The table below lists defect formation energy and density of states near the Fermi level for 16 platinum vacancies in crystals that contain silicon, all calculated with PBEsol in VASP 6.6.1.

```
crystal,crystal structure,defect,defect formation energy (eV),DOS within 0.4 eV of the Fermi level (states/eV per atom)
PtIrSi2,Cm,"Pt vacancy (site 3 of 3), cell of 31 atoms",2.4,0.173
Pt2SiGe,Pmma,"Pt vacancy (next to 2 Ge and 4 Si), cell of 31 atoms",2.0,0.231
PtSi,Pnma,"Pt vacancy, −2% biaxial strain in the (001) plane, cell of 31 atoms",1.4,0.248
Pt4Si3Ge,Pm,"Pt vacancy (site 3 of 4), cell of 31 atoms",1.7,0.259
NiPt3Si4,Pm,"Pt vacancy (site 3 of 3), cell of 31 atoms",1.8,0.273
Pt4SiGe3,Pm,"Pt vacancy (site 1 of 4), cell of 31 atoms",1.2,0.274
Ni5Pt2IrSi8,Pm,"Pt vacancy (next to 1 Ir, 2 Ni, 1 Pt and 6 Si), cell of 31 atoms",2.3,0.278
NiPd2PtSi4,Pm,"Pt vacancy (site 1 of 2), cell of 31 atoms",2.5,0.296
Pt2Si,Fmmm,"Pt vacancy, +1.2% biaxial strain in the (110) plane, cell of 23 atoms",2.1,0.309
ZrPt4MoSi6,Pm,"Pt vacancy (site 1 of 4), cell of 23 atoms",3.0,0.315
LaYPt4Si4,Cmmm,"Pt vacancy (site 1 of 2), cell of 29 atoms",3.3,0.404
ThPt2Si2,Immm,"Pt vacancy, −1.2% biaxial strain in the (100) plane, cell of 24 atoms",1.5,0.470
ZrPtSi2,Pmc2_1,"Pt vacancy, cell of 31 atoms",2.5,0.470
TiPt3Si4,Pm,"Pt vacancy (site 1 of 3), cell of 31 atoms",2.1,0.498
Ti3Pd3Pt2Si8,Pm,"Pt vacancy (11-fold site), cell of 31 atoms",2.4,0.511
PtRuRe2Si2,Pmn2_1,"Pt vacancy, cell of 23 atoms",1.6,0.613
```

Knowing the defect formation energy here doesn't tell you much about the density of states near the Fermi level. The density of states near the Fermi level of the Pt vacancy in PtRuRe2Si2 is highest in the table at 0.613 states/eV per atom, while that of the Pt vacancy in PtIrSi2 is lowest at 0.173 states/eV per atom. All defects here are neutral. Their energies refer to atoms exchanged with the pure elements.